# Calculated Fermi velocity and density of states near the Fermi level of crystals of three elements

For 10 crystals of three elements, we calculated the Fermi velocity and density of states near the Fermi level with PW91 as implemented in PySCF 2.15.1. Before these calculations, the structures were relaxed with PBEsol, which is a different method. The column for mean atomic mass is derived from the formula, not from the calculations.

| crystal | mean Fermi velocity (×10⁵ m/s) | DOS within 0.2 eV of the Fermi level (states/eV per atom) | mean atomic mass (u) |
|---|---|---|---|
| DyNiSb (half-Heusler) | 0.3 | 2.43 | 114.32 |
| AlGaRu2 (P4/mmm) | 4.5 | 0.84 | 74.71 |
| VGe2Sn (P-4m2) | 2.2 | 0.69 | 78.73 |
| KErH2 (P-3m1) | 1.6 | 0.64 | 52.09 |
| Mn2NCl (P-4m2) | 2.3 | 0.64 | 39.83 |
| WMoSi2 (P-3m1) | 3.3 | 0.47 | 83.99 |
| NbCrN2 (P4/mmm) | 6.1 | 0.44 | 43.23 |
| SiPbAs2 (R3m) | 7.1 | 0.43 | 96.28 |
| SiPbSb2 (R3m) | 6.7 | 0.40 | 119.70 |
| SiPbBi2 (R3m) | 6.3 | 0.39 | 163.31 |

The Fermi velocity is highest for SiPbAs2 and lowest for DyNiSb. On the whole, the Fermi velocity and the density of states near the Fermi level move in opposite directions, with a higher Fermi velocity mostly matching a lower density of states near the Fermi level. The tendency does not hold for AlGaRu2 and KErH2. Although AlGaRu2 has a higher Fermi velocity, 4.5 ×10⁵ m/s compared with 1.6 ×10⁵ m/s, its density of states near the Fermi level of 0.84 states/eV per atom is higher than the 0.64 states/eV per atom of KErH2. The 3 crystals that contain lead have a mean Fermi velocity of 6.7 ×10⁵ m/s, compared with 2.9 ×10⁵ m/s for the others. In the series SiPbAs2 7.1 ×10⁵ m/s, SiPbSb2 6.7 ×10⁵ m/s, SiPbBi2 6.3 ×10⁵ m/s, one element moves down a group of the periodic table, and the Fermi velocity falls at each step.